The table below lists the densities of states near the Fermi level of 15 crystals that contain germanium, calculated with PBE in CP2K. Before these calculations, all structures were relaxed using PBEsol. No calculation is behind the mean atomic mass. It is fixed by the formula.

```
crystal,mean atomic mass (u),DOS within 0.2 eV of the Fermi level (states/eV per atom)
CaGeCO (R3m),35.2,1.094
Fe3Ge (Cu3Au type),60.0,0.687
ZrTiSiGe (Pm),60.0,0.537
CoPdGe2 (P2_1),77.7,0.508
Ni3Ge2 (P-6m2),64.3,0.473
VGe2B (R3m),51.8,0.421
NiRuGe2 (P2_1/m),76.3,0.417
TaSiGe (P3_212),93.9,0.351
CoNiSiGe (Pmn2_1),54.6,0.350
VW2Si3Ge3 (Cm),80.1,0.326
CoPdSiGe (Pm),66.5,0.323
TaGe2B (R3m),84.3,0.296
ScInGeSe4 (I-4m2),78.3,0.228
Pt2Ge (P-62m),154.3,0.221
Si4GeSn5 (R3m),77.9,0.178
```

Of all entries, CaGeCO has the highest density of states near the Fermi level at 1.094 states/eV per atom, while Si4GeSn5 has the lowest at 0.178 states/eV per atom. Where mean atomic mass is higher, density of states near the Fermi level is usually lower. Compare CoPdGe2 with CoNiSiGe. The mean atomic mass of CoPdGe2 is higher (77.7 u against 54.6 u), yet its density of states near the Fermi level (0.508 states/eV per atom) is higher than that of CoNiSiGe (0.350 states/eV per atom). TaSiGe and Si4GeSn5 form a further exception. TaSiGe has the higher mean atomic mass (93.9 u against 77.9 u), yet its density of states near the Fermi level (0.351 states/eV per atom) is higher than that of Si4GeSn5 (0.178 states/eV per atom).